# Computed transverse speed of sound and longitudinal speed of sound of crystals that contain lanthanum

Each row is one of 14 crystals that contain lanthanum. The columns hold transverse speed of sound and longitudinal speed of sound. The values come from PBEsol calculations run in the unnamed code.

<table>
<tr><th>crystal</th><th>structure</th><th>transverse speed of sound (km/s)</th><th>longitudinal speed of sound (km/s)</th></tr>
<tr><td>LaVMo2</td><td>P2/m</td><td>1.8</td><td>3.82</td></tr>
<tr><td>LaCuAuGe2</td><td>I-4m2</td><td>2.1</td><td>4.13</td></tr>
<tr><td>LaInGe</td><td>P6_3/mmc</td><td>2.2</td><td>3.90</td></tr>
<tr><td>La2MnCdO6</td><td>R-3</td><td>2.2</td><td>5.21</td></tr>
<tr><td>La3SnO</td><td>Pm-3m</td><td>2.3</td><td>4.21</td></tr>
<tr><td>Ba2LaTaO6</td><td>C2/m</td><td>2.5</td><td>5.13</td></tr>
<tr><td>LaH2</td><td>fluorite</td><td>2.5</td><td>4.54</td></tr>
<tr><td>La4SeS3</td><td>Pm-3m</td><td>2.6</td><td>4.87</td></tr>
<tr><td>La2TiInO6</td><td>R-3</td><td>2.7</td><td>5.73</td></tr>
<tr><td>La2HSe2F</td><td>P-6m2</td><td>2.8</td><td>4.82</td></tr>
<tr><td>LaTaO4</td><td>P2/c</td><td>2.8</td><td>5.43</td></tr>
<tr><td>LaZnSi</td><td>P6_3/mmc</td><td>3.2</td><td>5.29</td></tr>
<tr><td>LaZrN2</td><td>R-3m</td><td>4.0</td><td>6.90</td></tr>
<tr><td>LaYAl2O6</td><td>P4/mmm</td><td>4.8</td><td>8.10</td></tr>
</table>

The longitudinal speed of sound ranges from 3.82 km/s for LaVMo2 to 8.10 km/s for LaYAl2O6. Crystals with a higher longitudinal speed of sound mostly have a higher transverse speed of sound as well. La2MnCdO6 and LaH2 are one exception to this. The longitudinal speed of sound of La2MnCdO6 is higher (5.21 km/s against 4.54 km/s). Its transverse speed of sound is lower (2.2 km/s against 2.5 km/s).